# On the mean nearest-neighbour distance and density of crystals that contain caesium

In the table that follows, 11 crystals that contain caesium are listed together with their mean nearest-neighbour distance and density. These values were not measured but calculated, with SevenNet-l3i5 in SevenNet. The mean atomic mass was not a result of the calculations. It followed directly from the formula.

```
crystal,structure,mean atomic mass (u),mean nearest-neighbour distance (Å),density (g/cm³)
CsBe2BO3F2,R32,27.53,1.64,3.227
Cs2GeCl6,Fm-3m,61.24,2.65,3.087
Cs2ReCl6,Fm-3m,73.86,2.69,3.674
CsMgBr3,P6_3/mmc,79.39,2.94,3.746
CsFeBr4,P4/mmm,84.73,2.71,4.072
CsTlCl3,Fm-3m,88.73,2.96,4.031
CsPbCl3,cubic perovskite,89.29,3.11,3.925
CsTmS2,R-3m,91.49,2.93,5.302
Cs2IrI3Cl3,R3m,105.01,2.80,4.475
CsI,CsCl type,129.91,4.05,4.232
CsBi2,cubic Laves,183.62,3.67,7.725
```

The density ranged from 3.087 g/cm³ for Cs2GeCl6 to 7.725 g/cm³ for CsBi2. Where the mean atomic mass was higher, the density was mostly higher too. An exception was found in CsPbCl3 and CsFeBr4. Although the mean atomic mass was higher for CsPbCl3 (89.29 u) than for CsFeBr4 (84.73 u), the density of CsPbCl3 was lower: 3.925 g/cm³ against 4.072 g/cm³. CsPbCl3 was the less dense of the two even though its atoms were heavier. The reason was the room they took up: the volume per atom was 37.781 Å³, against 34.549 Å³ for CsFeBr4, and density is the mean atomic mass divided by the volume per atom.